A table of band gap and mean nearest-neighbour distance for crystals that contain lithium

The table below lists band gap and mean nearest-neighbour distance for 9 crystals that contain lithium. All values were calculated with PBEsol in VASP.

| crystal | band gap (eV) | mean nearest-neighbour distance (Å) |
|---|---|---|
| Li2HgPb (P6_3/mmc) | 0.00 | 2.8726 |
| Na3Li3P2 (Pmmm) | 0.49 | 2.6430 |
| LiNi2Si (P6_3/mmc) | 0.00 | 2.3239 |
| Li4GaAu2P (R3m) | 0.00 | 2.5812 |
| Li2ScSbS4 (C2/m) | 0.99 | 2.6120 |
| LiAuH2O2 (Pm) | 0.00 | 1.3598 |
| LiPdPt3 (R3m) | 0.00 | 2.6759 |
| Li4I3Cl (Pm-3m) | 4.10 | 2.8741 |
| NaLiH2S2 (Pm) | 3.23 | 1.7789 |

Li4I3Cl shows the largest mean nearest-neighbour distance in the table, at 2.8741 Å, while LiAuH2O2 shows the smallest, at 1.3598 Å. The band gap does not follow the mean nearest-neighbour distance in any obvious way here. With almost equal mean nearest-neighbour distances of 2.8726 Å and 2.8741 Å, Li2HgPb and Li4I3Cl still differ clearly in band gap: 0.00 eV against 4.10 eV.